Computed elastic constant C12, elastic constant C44 and density of crystals that contain mercury

Values of elastic constant C12, elastic constant C44 and density were calculated for 16 crystals that contain mercury using Stillinger-Weber in LAMMPS 22 Jul 2025 and are tabulated here.

```
crystal        structure  C12 (GPa)  C44 (GPa)  density (g/cm³)
ZnHg4S5              R3m         58         23            7.128
ZnHg3S4           P6_3mc         55         19            6.961
Zn4Hg4TeSe3S4       P3m1         53         25            6.547
Zn3Hg5Se7S           R3m         46         18            7.234
Cd2Hg2TeS3          P3m1         43         24            6.545
Hg4TeS3            P-4m2         42         25            7.891
Zn5HgTe5Se          P3m1         40         20            6.117
Hg2TeS               R3m         39         16            8.024
Hg6Te3SeS2          P31m         39         16            8.078
Cd3HgSeS3           P3m1         39         31            5.783
CdHg2S3            I-4m2         38         34            6.742
Hg4TeSe3            P3m1         38         16            8.220
HgCdSe2              R3m         36         22            7.004
Cd2Hg2TeSe3         P3m1         36         20            7.015
Cd4HgSe5             R3m         34         26            6.248
Cd4Hg2Te3Se3        P3m1         34         19            6.623
```

The 7 crystals that contain cadmium have a mean elastic constant C44 of 25 GPa, against 20 GPa for the others. The density mostly decreases as the elastic constant C44 increases, with some exceptions. One exception is Hg4TeS3 compared with Cd4Hg2Te3Se3. Its elastic constant C44 of 25 GPa exceeds the 19 GPa of Cd4Hg2Te3Se3, while its density of 7.891 g/cm³ is higher than the 6.623 g/cm³ of Cd4Hg2Te3Se3. CdHg2S3 and Zn5HgTe5Se also run against the tendency. The elastic constant C44 of CdHg2S3 is higher, at 34 GPa compared with 20 GPa, but its density, 6.742 g/cm³, is higher than that of Zn5HgTe5Se (6.117 g/cm³). These calculations do not establish that every crystal listed can be made. Some are known only on paper.